Net spin moments per atom of crystals that contain manganese

For 8 crystals that contain manganese the calculated net spin moments per atom are given below. The calculations used PBE and were run in CP2K. Structural relaxation was done beforehand with PBEsol. The mean atomic mass needs no calculation, since it follows from the formula of each crystal.

```
crystal,structure,mean atomic mass (u),net moment per atom (μB)
MnGaPt2,Heusler,129,1.04
Mn4Te3Se,Pm-3m,85,0.00
MnZnTeSe,Cm,82,0.00
MnCd2O4,I4/mmm,49,0.00
MnMoCN,P-6m2,44,0.58
SrMnCO2,Pmmm,37,0.00
MnNiB2P2,Pm,33,0.34
Mg2MnZnO4,P4mm,29,0.61
```

Across these crystals, the mean atomic mass does not follow the net spin moment per atom in any obvious way.